# A table of band gap, density and lattice parameter a for crystals of space group P-43m that contain phosphorus

The table below collects the band gap, density and lattice parameter a for 8 crystals of space group P-43m that contain phosphorus, computed with SCAN in GPAW. The mean atomic mass column isn't a calculated result, since it simply follows from the formula.

<table>
<tr><th>crystal</th><th>band gap (eV)</th><th>density (g/cm³)</th><th>a (Å)</th><th>mean atomic mass (u)</th></tr>
<tr><td>Al3InP4</td><td>2.05</td><td>3.1</td><td>5.5677</td><td>39.96</td></tr>
<tr><td>Ga3InP4</td><td>1.57</td><td>4.3</td><td>5.5754</td><td>55.99</td></tr>
<tr><td>Li4Zn4As3P</td><td>1.32</td><td>4.5</td><td>5.8399</td><td>45.42</td></tr>
<tr><td>Li4Zn4AsP3</td><td>1.32</td><td>4.0</td><td>5.7416</td><td>38.09</td></tr>
<tr><td>AlGa3P4</td><td>1.91</td><td>3.6</td><td>5.4743</td><td>45.01</td></tr>
<tr><td>Al3GaP4</td><td>1.95</td><td>2.8</td><td>5.4719</td><td>34.32</td></tr>
<tr><td>InB3P4</td><td>0.22</td><td>3.8</td><td>4.9034</td><td>33.89</td></tr>
<tr><td>AlB3P4</td><td>1.27</td><td>2.8</td><td>4.7941</td><td>22.91</td></tr>
</table>

Look at AlGa3P4 and Al3GaP4. Their lattice parameter a is nearly the same (5.4743 Å, 5.4719 Å), but the density is not: 3.6 g/cm³ for AlGa3P4, 2.8 g/cm³ for Al3GaP4. On the whole, lattice parameter a and density go up together, in the sense that crystals whose lattice parameter a is larger mostly have a higher density. One exception is Al3InP4 against InB3P4: Al3InP4 has the larger lattice parameter a (5.5677 Å against 4.9034 Å), yet its density is lower, 3.1 g/cm³ against 3.8 g/cm³. On average, the 4 crystals that contain aluminium come to a density of 3.1 g/cm³, while the remaining crystals average 4.2 g/cm³.